### Calculated band gaps of crystals of three elements

For this report I calculated the band gaps of 13 crystals of three elements with r2SCANh, using the unnamed plane-wave code, and the results are collected in the table. The atomic positions and cell shapes come from a relaxation that I had done before with PBEsol. The column with the mean atomic mass only depends on the formula, so it is not a calculated result.

| crystal | structure | mean atomic mass (u) | band gap (eV) |
|---|---|---|---|
| Pb3Te2S | I4/mmm | 151.5 | 0.69 |
| ScPdSb | half-Heusler | 91.0 | 0.66 |
| ScNiSb | half-Heusler | 75.1 | 0.65 |
| SrCd2P2 | P-3m1 | 74.9 | 1.82 |
| La3YO6 | P3m1 | 60.2 | 5.20 |
| Mg3Zn2Se5 | I4/mmm | 59.9 | 0.97 |
| GaInN2 | P3m1 | 53.1 | 1.31 |
| WTeO6 | R32 | 50.9 | 2.98 |
| GaInO3 | R3 | 46.5 | 3.14 |
| HfSiO4 | Cmmm | 45.1 | 3.34 |
| Sc4InN5 | C2/m | 36.5 | 1.74 |
| ZnCr2O4 | spinel | 33.3 | 3.58 |
| ScGaO3 | R3 | 32.5 | 5.52 |

In general I found that a larger band gap goes together with a lower mean atomic mass, but not in every case. I noticed at least one case that does not fit. With 5.20 eV, the band gap of La3YO6 is larger than the 1.74 eV of Sc4InN5, but the mean atomic mass of La3YO6 is higher, at 60.2 u against 36.5 u. I found the largest band gap for ScGaO3, at 5.52 eV, while the smallest belongs to ScNiSb, at 0.65 eV.